Surface energy and mean nearest-neighbour distance in films that contain strontium

Calculations with SevenNet-l3i5 in SevenNet gave the surface energy and mean nearest-neighbour distance of 9 films that contain strontium. The table shows the results.

| crystal | crystal structure | film | surface energy (J/m²) | mean nearest-neighbour distance (Å) |
|---|---|---|---|---|
| Sr2TiSnO6(100) | P4/mbm | 8.5 Å | 0.99 | 2.055 |
| Sr2TiNbO6(100) | I4/m | 11.3 Å | 0.99 | 2.060 |
| Sr2ZrHfO6(100) | I4/m | 5.8 Å | 0.94 | 2.105 |
| Sr2AlO4(001) | I4/mmm | 12.4 Å | 0.55 | 2.110 |
| SrNi2As2(100) | I4/mmm | 8.3 Å | 0.71 | 2.458 |
| SrZnAlSi2(11-20) | P3m1 | 4.2 Å | 0.81 | 2.595 |
| SrCa4S5(11-20) | R-3m | 8.1 Å | 0.84 | 2.744 |
| SrSi(001) | Cmcm | 12.2 Å | 0.59 | 2.826 |
| K2Ba3Sr3(11-20) | R3m | 10.6 Å | 0.06 | 4.070 |

Of all crystals here, K2Ba3Sr3(11-20) has the largest mean nearest-neighbour distance, with 4.070 Å. At the other end is Sr2TiSnO6(100), with 2.055 Å. Crystals with a higher surface energy mostly have a smaller mean nearest-neighbour distance. SrCa4S5(11-20) and Sr2AlO4(001) go against this trend. SrCa4S5(11-20) has the higher surface energy of the two, 0.84 J/m² against 0.55 J/m². Yet its mean nearest-neighbour distance is larger: 2.744 Å against 2.110 Å.